# Crystals of space group Pm-3m: mean nearest-neighbour distance, band gap and density

11 crystals of space group Pm-3m. Columns: mean nearest-neighbour distance, band gap and density. Values calculated with PBEsol, run in Quantum ESPRESSO. The mean atomic mass needs no calculation and is given from the formula.

```
crystal   mean atomic mass (u)  mean nearest-neighbour distance (Å)  band gap (eV)  density (g/cm³)
RbNa3Br4                 59.26                               3.1321            3.7            3.203
Ca3MgO4                  26.07                               2.3331            3.5            3.408
Mg3SbN                   41.74                               2.3508            0.8            4.233
Sr4Se3O                  75.42                               3.0058            1.8            4.612
Sc4SeN3                  37.60                               2.3709            0.0            4.685
Ti3TlN                   72.40                               2.2511            0.0            8.363
GaHg3N                  137.10                               2.5388            0.0           11.040
ZrTa3C4                  85.26                               2.2438            0.0           12.533
Hf3WC4                   95.92                               2.2642            0.0           13.722
ZrW3N4                   87.35                               2.1815            0.0           13.971
TlAuPd2                 153.55                               2.7857            0.0           15.141
```

Of all entries, TlAuPd2 has the highest density and RbNa3Br4 the lowest (15.141 g/cm³ and 3.203 g/cm³). Crystals with a higher density mostly have a smaller band gap. Exception: Sr4Se3O has the higher density (4.612 g/cm³ vs 4.233 g/cm³ for Mg3SbN), but its band gap is larger (1.8 eV vs 0.8 eV). Sr4Se3O and Sc4SeN3 match closely in density (4.612 g/cm³ vs 4.685 g/cm³) while differing in band gap (1.8 eV vs 0.0 eV).